The electron affinity and ionisation energy of 8 films that contain nitrogen are shown below. They were computed with CP2K at the PBE level. The crystal structures had been relaxed with LDA before these calculations.

| crystal | crystal structure | film | electron affinity (eV) | ionisation energy (eV) |
|---|---|---|---|---|
| YScAl2N4(110) | – | 8 Å, Y at the surface | 1.50 | 1.798 |
| YN(001) | – | 12 Å, Y at the surface | 3.05 | 3.156 |
| ScGaN2(11-20) | R-3m | 7.7 Å | 3.08 | 3.889 |
| ScInN2(100) | C2/m | 6.8 Å | 2.56 | 4.025 |
| Os2P2NCl(010) | Pc | 5.6 Å | 4.59 | 4.697 |
| Ga5AsP2N2(11-20) | R3m | 3.6 Å | 3.44 | 5.652 |
| AlGaInN3(001) | P2_1 | 4.9 Å | 4.41 | 5.758 |
| Si2GeN4(010) | P2_1/m | 5.9 Å | 4.53 | 6.205 |

Si2GeN4(010) has the highest ionisation energy in the table (6.205 eV). The lowest belongs to YScAl2N4(110) (1.798 eV). Crystals with a higher ionisation energy mostly have a larger electron affinity as well. Compare AlGaInN3(001) and Os2P2NCl(010). The ionisation energy is 5.758 eV for AlGaInN3(001) and 4.697 eV for Os2P2NCl(010). The electron affinity is 4.41 eV for AlGaInN3(001) and 4.59 eV for Os2P2NCl(010). So AlGaInN3(001) has the higher ionisation energy but the smaller electron affinity. The 3 crystals that contain scandium have a mean ionisation energy of 3.237 eV. The others have a mean of 5.094 eV.